Calculated Young's modulus and longitudinal speed of sound of crystals of space group P4mm

We calculated the Young's modulus and longitudinal speed of sound of 19 crystals of space group P4mm with PET-OMat-S in UPET. The table collects the results.

```
crystal      Young's modulus (GPa)  longitudinal speed of sound (km/s)
CsRbICl                       10.8                                2.11
NaYInAg                       29.0                                2.52
Cu3TeSe                       65.4                                3.75
Zr2TaWN2                     147.2                                4.41
MnFeCo2Ni2                   165.8                                4.57
CoCu2Pt                      194.1                                4.65
TaInCoRu                     183.9                                4.65
Ni2Ir2SiGe                   185.0                                4.90
MnFe6CoPt2                   197.3                                4.98
Mn2FeNi                      185.0                                5.01
TaNbRu2                      182.4                                5.02
Ni2Pd2SiGe                   146.8                                5.21
MnFe4Co2Ni3                  194.9                                5.37
NbAlRhRu                     194.2                                5.78
Hf2CrMoN4                    279.2                                5.94
Ti2AlCu                      142.4                                6.12
TiAlNiRu                     226.3                                6.40
MnCr3AlGa                    242.3                                6.41
YScIn2N4                     250.8                                6.71
```

The Young's modulus ranges from 10.8 GPa for CsRbICl to 279.2 GPa for Hf2CrMoN4. Crystals with a higher longitudinal speed of sound tend to have a higher Young's modulus. Ti2AlCu runs against this tendency: its longitudinal speed of sound is higher than that of CoCu2Pt (6.12 km/s vs. 4.65 km/s), but its Young's modulus is lower (142.4 GPa vs. 194.1 GPa). Averaged over the 3 crystals that contain nitrogen, the Young's modulus is 225.7 GPa. The remaining crystals average 159.1 GPa.